Data set on films with (010) faces, with ionisation energy and band gap

The values below were calculated, not measured. They cover ionisation energy and band gap for 11 films with (010) faces and were obtained with HSE06@PBE in GPAW. Relaxation of the structures had been done with r2SCAN, ahead of the calculations listed here.

| crystal | crystal structure | film | ionisation energy (eV) | band gap (eV) |
|---|---|---|---|---|
| TlAgTe(010) | Pnma | 4.8 Å | 4.3 | 1.136 |
| BaSnS2(010) | P2_1/c | 6.2 Å | 4.4 | 2.827 |
| Si3Sn(010) | Fmm2 | 14.5 Å, H-capped | 4.7 | 1.002 |
| CaH2(010) | Pnma | 7.1 Å | 5.2 | 4.285 |
| K4HfCS6(010) | Imm2 | 11.3 Å | 5.5 | 2.837 |
| Zn3SeS2(010) | Imm2 | 11.6 Å | 6.5 | 3.039 |
| MgZnO2(010) | Pmc2_1 | 5.6 Å | 6.7 | 3.804 |
| Ta2O5(010) | Cmmm | 19.5 Å | 6.8 | 2.833 |
| PbF2(010) | Pnma | 5.8 Å | 7.1 | 5.662 |
| YNbO4(010) | C2/c | 5.5 Å | 8.3 | 5.948 |
| CaCl2(010) | Pnnm | 6.5 Å | 8.8 | 6.685 |

On the whole, a higher ionisation energy went with a larger band gap in this table. The comparison of Ta2O5(010) with CaH2(010) ran the other way. With 6.8 eV against 5.2 eV, Ta2O5(010) had the higher ionisation energy, yet its band gap of 2.833 eV was smaller than the 4.285 eV of CaH2(010). At the top of the range in band gap stood CaCl2(010) with 6.685 eV, and at the bottom Si3Sn(010) with 1.002 eV.